Lattice parameter a and Young's modulus in a set of crystals of space group P3 that contain nitrogen

The 6 crystals of space group P3 that contain nitrogen in the table below are compared by their lattice parameter a and Young's modulus, which were computed with UPET 0.3.1 at the PET-MAD-S 1.6 level.

| crystal | a (Å) | Young's modulus (GPa) |
|---|---|---|
| Ta3Nb3C2N | 5.3867 | 261.9 |
| Al2Ga3InAsN5 | 5.7807 | 219.1 |
| TaNbCN | 5.2823 | 397.3 |
| Ta3Nb3CN2 | 5.3513 | 266.0 |
| Zr2HfW3N6 | 5.2401 | 395.0 |
| ZrHf2W3N6 | 5.2360 | 396.1 |

The two ends of the range of lattice parameter a are Al2Ga3InAsN5, with the largest lattice parameter a of 5.7807 Å, and ZrHf2W3N6, with the smallest lattice parameter a of 5.2360 Å. There is a tendency in the table for a higher Young's modulus to go together with a smaller lattice parameter a, even if not every crystal fits it. TaNbCN does not follow this trend, however: its Young's modulus is higher than that of Zr2HfW3N6 (397.3 GPa against 395.0 GPa), yet its lattice parameter a, 5.2823 Å, is larger than the 5.2401 Å of Zr2HfW3N6.